Listed below are the band gaps of 6 crystals with the rock-salt structure, as calculated with rSCAN in GPAW 26.7.0. All structures were first relaxed with r2SCAN, and these relaxed structures were used here. Mean atomic masses are derived from the formulas and do not come from the calculations.

\begin{tabular}{lrr}
\hline
crystal & band gap (eV) & mean atomic mass (u) \\
\hline
AlN & 5.5 & 20 \\
BN & 1.4 & 12 \\
GaN & 1.1 & 42 \\
InN & 0.4 & 64 \\
LaN & 0.2 & 76 \\
ZrSi & 0.0 & 60 \\
\hline
\end{tabular}

At the top end of the band gap range stands AlN with 5.5 eV. The bottom end is ZrSi with 0.0 eV. Crystals with a larger band gap mostly have a lower mean atomic mass, though not every pair follows this. One exception is AlN: its band gap is larger than that of BN (5.5 eV against 1.4 eV), yet its mean atomic mass is higher, at 20 u against 12 u. A single element is replaced by the next heavier one from the same group in this series, but the band gap neither rises nor falls throughout: BN 1.4 eV, AlN 5.5 eV, GaN 1.1 eV, InN 0.4 eV.